Calculated surface energy and mean nearest-neighbour distance of films that contain gold

For this exercise I calculated the surface energy and mean nearest-neighbour distance of 9 films that contain gold with PBEsol, running the unnamed code, and collected the results in the table below.

| crystal | crystal structure | film | surface energy (J/m²) | mean nearest-neighbour distance (Å) |
|---|---|---|---|---|
| V8Au(110) | I4/mmm | 18.8 Å | 3.276 | 2.525 |
| Nb8Au(101) | I4/mmm | 9.5 Å | 2.617 | 2.696 |
| Nb2Au3(110) | I4/mmm | 8.1 Å | 1.884 | 2.799 |
| AuPd(110) | P4/mmm | 8.0 Å | 1.633 | 2.779 |
| BeAu(001) | P2_13 | 9.3 Å | 1.351 | 2.381 |
| CuAu3(311) | Cu3Au type | 6.0 Å | 1.340 | 2.644 |
| CuAuSn(100) | I4/mmm | 8.2 Å | 0.973 | 2.624 |
| AuSn4(001) | Ccce | 13.0 Å | 0.605 | 2.778 |
| Li4CuAuSb2(11-20) | R3m | 4.5 Å | 0.539 | 2.592 |

No crystal in the table has a mean nearest-neighbour distance above that of Nb2Au3(110) (2.799 Å) or below that of BeAu(001) (2.381 Å). Sorting the table by mean nearest-neighbour distance does not bring the surface energy values into any recognizable order.